# Table of density of states near the Fermi level, degree of spin polarisation near the Fermi level and net spin moment per atom for crystals of space group I4/mmm that contain palladium

For 7 crystals of space group I4/mmm that contain palladium, the density of states near the Fermi level, degree of spin polarisation near the Fermi level and net spin moment per atom were calculated with PBEsol. The program used was FLEUR. The table below shows the results. The crystal structures were relaxed beforehand with a different method, PBE.

| crystal | DOS within 0.2 eV of the Fermi level (states/eV per atom) | degree of spin polarisation (%) | net moment per atom (μB) |
|---|---|---|---|
| NdPd2As2 | 3.490 | 89 | 0.68 |
| Ni5Pd3 | 1.679 | 79 | 0.58 |
| SmGa2Pd2 | 2.336 | 73 | 1.20 |
| SmAl2Pd2 | 2.414 | 73 | 1.20 |
| FeCo2Pd2 | 0.879 | 67 | 1.39 |
| Fe4Pd | 0.972 | 63 | 2.23 |
| MnPd4 | 1.178 | 21 | 0.86 |

As a rule of thumb for this table, the higher the degree of spin polarisation near the Fermi level, the higher the density of states near the Fermi level. Not every pair of crystals follows it. Compare FeCo2Pd2 and MnPd4. FeCo2Pd2 has the higher degree of spin polarisation near the Fermi level, 67 % against 21 %. Its density of states near the Fermi level, however, is lower: 0.879 states/eV per atom against 1.178 states/eV per atom. Among these crystals, the degree of spin polarisation near the Fermi level ranges from 21 % for MnPd4 to 89 % for NdPd2As2.